Volume per atom, band gap and density of crystals that contain sulfur

This table gives volume per atom, band gap and density for 10 crystals that contain sulfur. Calculations done in VASP 6.6.1 at the PBE level. Whether each of these crystals can be made is open. These calculations don't answer it, and some crystals exist only on paper.

| crystal | volume per atom (Å³) | band gap (eV) | density (g/cm³) |
|---|---|---|---|
| VS2 (Pnnm) | 17.5 | 0.0 | 3.64 |
| CdZnS2 (F-43m) | 23.1 | 1.3 | 4.35 |
| Zr2HfS3 (R32) | 17.6 | 0.0 | 7.17 |
| PbS (NiAs type) | 27.3 | 0.0 | 7.28 |
| Ca4SeS3O12 (Pm) | 14.5 | 4.0 | 3.02 |
| ScInTeS2 (Imm2) | 33.7 | 1.6 | 3.47 |
| GeSnSeS (Pm) | 24.5 | 0.2 | 5.13 |
| CaIrS2O (Cmcm) | 16.6 | 0.0 | 6.24 |
| SnPbTeS (Pmmn) | 29.9 | 0.0 | 6.75 |
| KAuS5 (Ibam) | 27.8 | 1.8 | 3.38 |

Crystals with a larger band gap mostly have a lower density. Not without exceptions. One case that does not fit: GeSnSeS against VS2. The band gap of GeSnSeS is larger (0.2 eV against 0.0 eV). Its density is higher (5.13 g/cm³ against 3.64 g/cm³). PbS has the highest density in the table, 7.28 g/cm³. Ca4SeS3O12 has the lowest, 3.02 g/cm³.